Here are 6 phosphorus-doped crystals, each with its maximum gap near the Fermi level, maximum atomic spin moment and distance to the site's neighbours as calculated by r2SCAN. The calculations were run in VASP 6.6.1.

```
crystal     crystal structure                            defect  max. gap near the Fermi level (eV)  max. spin moment of an atom (μB)  mean distance to neighbours (Å)
NaO                     P-62m         P-doped, cell of 36 atoms                                1.02                             0.280                             1.64
C                           –  P-doped, sheet, cell of 32 atoms                                0.57                             0.122                             1.75
Ge3SnO8                  Cmmm         P-doped, cell of 24 atoms                                0.43                             0.210                             2.10
ZrO2                 P4_2/nmc         P-doped, cell of 24 atoms                                1.54                             0.288                             2.39
Sn2SeO3                  R-3m         P-doped, cell of 24 atoms                                0.86                             0.334                             2.55
Sc2BiSbTe6                  –  P-doped, sheet, cell of 20 atoms                                0.62                             0.302                             2.60
```

As a rule of thumb, the distance to the site's neighbours follows the maximum atomic spin moment here. A crystal whose maximum atomic spin moment is larger mostly has a distance to the site's neighbours that is larger. One exception is P-doped NaO. Its maximum atomic spin moment of 0.280 μB is larger than the 0.122 μB of P-doped C, but its distance to the site's neighbours, at 1.64 Å, is smaller than that of P-doped C, at 1.75 Å. The largest distance to the site's neighbours belongs to P-doped Sc2BiSbTe6 (2.60 Å), while P-doped NaO has the smallest (1.64 Å).